### Table of density of states near the Fermi level and work function: films that contain germanium

Calculated with rSCAN in GPAW, the density of states near the Fermi level and work function of 9 films that contain germanium are collected in the table below. The crystal structures were relaxed beforehand with PBE.

```
crystal	crystal structure	film	DOS within 0.2 eV of the Fermi level (states/eV per atom)	work function (eV)
NiPdSiGe(100)	Pmn2_1	3.5 Å	0.472	4.802
Pt2SiGe(010)	P2_1/m	3.7 Å	0.559	5.089
RhGe(001)	–	10 Å, Ge at the surface	0.534	4.659
TaGe2(0001)	P6_222	9.1 Å	0.578	4.505
SrLaGe4(11-20)	–	8 Å, La at the surface	0.496	4.035
WSiGe(110)	–	9 Å, Ge at the surface	0.547	4.473
TiVGe4(110)	F222	6.5 Å	0.558	4.512
W2Si2GeSn(110)	–	9 Å, Sn at the surface	0.656	4.562
PtGe2(010)	Pnnm	12.6 Å	0.425	4.740
```

The work function ranges from 4.035 eV for SrLaGe4(11-20) to 5.089 eV for Pt2SiGe(010). Sorting by the work function leaves the density of states near the Fermi level without a clear pattern.